### Crystals of space group P-3m1: minimum direct gaps

The table lists the minimum direct gaps of 9 crystals of space group P-3m1, calculated with HSEsol in VASP 6.6.1. We take the crystal structures from an earlier relaxation with r2SCAN. The mean atomic mass is not a result of the calculations but follows from the formula.

\begin{tabular}{lrr}
\hline
crystal & mean atomic mass (u) & minimum direct gap (eV) \\
\hline
Y2O3 & 45 & 5.9 \\
YScAl2O6 & 28 & 5.9 \\
LaLuAl2O6 & 46 & 5.3 \\
LaScAl2O6 & 33 & 5.2 \\
LaAl2BiO6 & 50 & 3.7 \\
Sr3SeO2 & 62 & 2.7 \\
Si5Ge & 36 & 1.7 \\
W2MoO9 & 51 & 1.5 \\
CdPb2Te3 & 152 & 1.1 \\
\hline
\end{tabular}

In most pairs of crystals, the one with the higher mean atomic mass has the smaller minimum direct gap. Y2O3 and LaScAl2O6 go against this tendency: Y2O3 has the higher mean atomic mass (45 u against 33 u), yet its minimum direct gap is larger (5.9 eV against 5.2 eV). The tendency fails again for LaLuAl2O6 against Si5Ge. With 46 u, LaLuAl2O6 has a higher mean atomic mass than Si5Ge with 36 u, while its minimum direct gap, 5.3 eV, is larger than the 1.7 eV of Si5Ge. The mean minimum direct gap is 5.0 eV for the 4 crystals that contain aluminium and 2.6 eV for all others. The mean atomic mass barely separates LaAl2BiO6 (50 u) from W2MoO9 (51 u), while the minimum direct gap does: 3.7 eV against 1.5 eV.